Calculated defect formation energy and gap between filled and empty levels for point defects in crystals that contain lead

Here are 9 point defects in crystals that contain lead. For each one we give the defect formation energy and gap between filled and empty levels, calculated with PBE in Quantum ESPRESSO 7.5.

| crystal | crystal structure | defect | defect formation energy (eV) | gap between filled and empty levels (eV) |
|---|---|---|---|---|
| PbTiO3 | P4mm | O vacancy (2-fold site), +0.5% biaxial strain in the (001) plane, cell of 29 atoms | 4.7 | 0.7 |
| BaHf2PbO6 | Pmm2 | Ba interstitial, cell of 31 atoms | 2.3 | 0.4 |
| CdPb5Te6 | C2/m | Te vacancy (next to 6 Pb), cell of 23 atoms | 2.0 | 0.1 |
| CaPbB4C4 | I422 | Ca interstitial, cell of 41 atoms | 1.7 | 0.0 |
| Ba2TiPbO6 | P4mm | Ba vacancy, cell of 29 atoms | 8.5 | 0.0 |
| ZrTiPb2O6 | Imm2 | Ti-on-Zr antisite, cell of 40 atoms | 0.8 | 2.5 |
| PbSe | rock salt | Se-on-Pb antisite, cell of 32 atoms | 3.6 | 0.0 |
| PbGeO3 | R3c | Ge-on-Pb antisite, cell of 30 atoms | 0.7 | 0.0 |
| Si3GePb3C5 | P3m1 | Si vacancy (site 3 of 3), cell of 35 atoms | 0.6 | 0.0 |

The gap between filled and empty levels and the defect formation energy do not follow each other in any clear way in this set. The Ba vacancy in Ba2TiPbO6 has the highest defect formation energy in the table, at 8.5 eV. The Si vacancy in Si3GePb3C5 has the lowest defect formation energy, at 0.6 eV. A note on the defects: they carry no charge, and their energies assume atoms are exchanged with the pure elements.